Here we have 11 crystals that contain zinc, and the table gives their maximum zone-centre phonon frequency without LO shift, shear modulus and mean nearest-neighbour distance as we calculate them with SevenNet-l3i5 in SevenNet.

| crystal | max. phonon at Γ, no LO shift (cm⁻¹) | shear modulus (GPa) | mean nearest-neighbour distance (Å) |
|---|---|---|---|
| ZnHgPb6Te8 (P2/m) | 237.8 | 13.1 | 2.9967 |
| Zn2SnTeSe2 (P-3m1) | 133.4 | 18.8 | 2.7784 |
| ZnSn3O4 (Pm-3m) | 147.6 | 22.2 | 2.4774 |
| ZnGeSbP (I2_12_12_1) | 300.6 | 20.5 | 2.4655 |
| Zn3Co (P4_2/mnm) | 352.9 | 34.0 | 2.3854 |
| Mn2ZnCdO4 (P4/mmm) | 466.2 | 45.1 | 2.2679 |
| Zn4SiS6 (Cc) | 545.7 | 26.4 | 2.2644 |
| Mg4ZnSnO6 (P2/m) | 513.2 | 31.6 | 2.1445 |
| HfZnIn2O6 (R-3) | 660.9 | 52.4 | 2.1115 |
| MgZnF4 (P-42_1m) | 488.8 | 41.0 | 2.0233 |
| HfZnF6 (Fm-3m) | 654.5 | 29.9 | 2.0119 |

When the maximum zone-centre phonon frequency without LO shift goes up, the mean nearest-neighbour distance mostly goes down. Zn4SiS6 breaks this: its maximum zone-centre phonon frequency without LO shift is 545.7 cm⁻¹ against 488.8 cm⁻¹ for MgZnF4, so it has the higher maximum zone-centre phonon frequency without LO shift, yet its mean nearest-neighbour distance of 2.2644 Å is larger than the 2.0233 Å of MgZnF4. The 3 crystals that contain tin have a mean maximum zone-centre phonon frequency without LO shift of 264.7 cm⁻¹, and the others have one of 463.4 cm⁻¹.

Keep in mind that calculations like these cannot show whether every one of these crystals can be made. Some exist only on paper.